### Crystals that contain aluminium: calculated Debye temperature, band gap and effective electron mass

We report the Debye temperature, band gap and effective electron mass of 11 crystals that contain aluminium. Every value results from a calculation with PBEsol in VASP.

| crystal | structure | elastic Debye temperature (K) | band gap (eV) | electron mass (mₑ) |
|---|---|---|---|---|
| GaAl3N4 | Pm | 808.06 | 3.449 | 0.27 |
| AlH3 | R-3c | 898.04 | 2.387 | 0.32 |
| YAl2InN4 | P2/m | 677.79 | 1.393 | 0.31 |
| ScAlGa2N4 | P2/m | 751.20 | 1.286 | 0.29 |
| Li4AlGa3C4 | P-43m | 825.22 | 1.065 | 0.37 |
| AlP | Pa-3 | 547.18 | 1.050 | 0.21 |
| AlCu3Rh2O6 | C2/m | 437.08 | 0.932 | 0.84 |
| Al2InSb2As | Cm | 265.11 | 0.527 | 0.06 |
| AlCdAgHgTe4 | I-4 | 167.25 | 0.490 | 0.05 |
| AlGaInAs3 | Imm2 | 304.46 | 0.450 | 0.04 |
| Al2Ga2SbAs3 | Cmm2 | 325.99 | 0.382 | 0.06 |

The table spans Debye temperature values between 167.25 K, for AlCdAgHgTe4, and 898.04 K, for AlH3. The Debye temperature and the band gap follow a common trend: where the Debye temperature is higher, the band gap is usually larger too. One exception is Li4AlGa3C4: its Debye temperature is higher than that of YAl2InN4 (825.22 K against 677.79 K), yet its band gap is smaller (1.065 eV against 1.393 eV). For the 3 entries that contain arsenic, the average Debye temperature comes to 298.52 K, while the remaining entries average 638.98 K.